This table gives the density of states near the Fermi level and work function of 9 films with (11-20) faces, as obtained from WC calculations carried out in SIESTA. We did not relax the structures again. They had already been relaxed with PBEsol.

```
crystal            crystal structure                    film  DOS within 0.2 eV of the Fermi level (states/eV per atom)  work function (eV)
CdSnTe2(11-20)                  R-3m                   6.5 Å                                                       0.34               4.508
CoCu(11-20)                  WC type                   4.9 Å                                                       1.07               4.342
V2PC(11-20)                 P6_3/mmc                   4.6 Å                                                       0.81               4.232
VN(11-20)                    WC type                   9.5 Å                                                       0.53               3.853
Zr3Nb2(11-20)                      –  8 Å, Nb at the surface                                                       1.38               3.674
Li2Mg4CoAu(11-20)               R-3m                   4.5 Å                                                       0.53               3.155
ZrWC2(11-20)                   P-6m2                   7.6 Å                                                       0.49               3.075
Zr3Hf2(11-20)                      –  8 Å, Hf at the surface                                                       1.19               2.738
Zr2Ti2CN3(11-20)                 R3m                   7.8 Å                                                       0.39               2.725
```

The density of states near the Fermi level ranges from 0.34 states/eV per atom for CdSnTe2(11-20) to 1.38 states/eV per atom for Zr3Nb2(11-20). Knowing the work function of a crystal in this set tells one little about its density of states near the Fermi level. Although the work function of Zr3Hf2(11-20) (2.738 eV) is close to that of Zr2Ti2CN3(11-20) (2.725 eV), the two differ clearly in density of states near the Fermi level, with 1.19 states/eV per atom and 0.39 states/eV per atom.